This table holds Poisson's ratio and minimum optical phonon frequency for 12 crystals of space group Cm. The values come from GFN1-xTB calculations run in tblite 0.8.0. The mean atomic mass needs no calculation, since the formula already fixes it.

```
crystal      mean atomic mass (u)  Poisson's ratio  min. optical phonon at Γ (cm⁻¹)
Al5GaAs5P                   50.85            0.302                             47.6
Si6Ge5Sn                    54.20            0.301                             39.0
Ga5InAs5P                   72.42            0.291                             34.5
Al3AsP2                     36.30            0.285                             63.8
Al8GaInP10                  35.51            0.285                             54.3
Al2Ga2InP5                  46.31            0.281                             61.8
WMo4S10                     59.22            0.276                             72.3
Al4Ga4P7N                   38.60            0.272                             58.0
Al2Ga4As3P3                 54.21            0.267                             56.5
Si4SnC5                     29.11            0.241                            135.4
WMoSe3S                     91.46            0.230                             91.9
AlB5P6                      22.24            0.217                            154.2
```

In most pairs, the crystal with the higher minimum optical phonon frequency has the lower Poisson's ratio. Compare Al3AsP2 with Al2Ga4As3P3. With 63.8 cm⁻¹, Al3AsP2 has a higher minimum optical phonon frequency than Al2Ga4As3P3 (56.5 cm⁻¹), and still its Poisson's ratio of 0.285 is higher than that of Al2Ga4As3P3, which is 0.267. Al5GaAs5P tops the table in Poisson's ratio with 0.302, while AlB5P6 comes last with 0.217.